For 12 crystals of four elements, the band gaps were obtained from MS2 calculations carried out with GPAW, and the results are collected in the following table. Before the calculations, the structures were relaxed with PBE. Unlike the other columns, the mean atomic mass is determined by the formula alone and was not calculated.

| crystal | mean atomic mass (u) | band gap (eV) |
|---|---|---|
| V2CoNiSi8 (C2/m) | 37 | 0.00 |
| Na2LiSbI6 (P4/m) | 94 | 0.22 |
| KTlSnF6 (P3m1) | 53 | 4.86 |
| AlGaBP3 (P3m1) | 33 | 1.21 |
| Rb2Na2PBr (P4mm) | 55 | 0.60 |
| BaNaIn3P4 (P-43m) | 70 | 0.18 |
| IrMoSiGe (Pmm2) | 97 | 0.00 |
| Al3GaAs2P2 (Pmm2) | 45 | 1.58 |
| Mg3Zn2CdTe6 (P3m1) | 90 | 1.35 |
| NaLiSc2Se4 (P4/mmm) | 54 | 0.19 |
| NaLaRu2O6 (P4/mmm) | 46 | 0.00 |
| Cd2HgTe2Se (I-4m2) | 127 | 0.17 |

The values of the band gap and the mean atomic mass vary independently of each other in this table, as far as can be seen.